Calculated band gap, electron affinity and ionisation energy for a set of films that contain silicon

Calculations with CP2K 2026.2 at the PBE+D3(BJ) level supply the band gap, electron affinity and ionisation energy of the 7 films that contain silicon assembled in the table. All crystals were first relaxed at the PBE level, and these structures were then used throughout.

```
crystal,crystal structure,film,band gap (eV),electron affinity (eV),ionisation energy (eV)
SiO2(0001),P3_221,9.2 Å,4.18,4.287,8.5
MgSiN2(010),Pna2_1,6.5 Å,2.67,2.868,5.5
SnSiO4(100),P2_1,13.9 Å,2.60,5.454,8.1
MgSiO3(001),C2/m,16.7 Å,2.53,3.608,6.1
Si3N4(0001),P6_3/m,4.4 Å,1.36,4.678,6.0
SiPbC2(11-20),P3m1,6.8 Å,0.39,4.479,4.9
Si3C(11-20),P3m1,3.4 Å,0.16,4.574,4.7
```

- In most of these crystals a larger band gap is matched by a higher ionisation energy, although this holds as a tendency rather than a rule.
- A counterexample is provided by MgSiN2(010), whose band gap is larger than that of MgSiO3(001) (2.67 eV against 2.53 eV) while its ionisation energy is lower (5.5 eV against 6.1 eV).
- The 3 crystals that contain oxygen have a mean band gap of 3.10 eV, compared with 1.15 eV for the remainder.
- At one end of the range of band gaps stands SiO2(0001) with 4.18 eV, at the other Si3C(11-20) with 0.16 eV.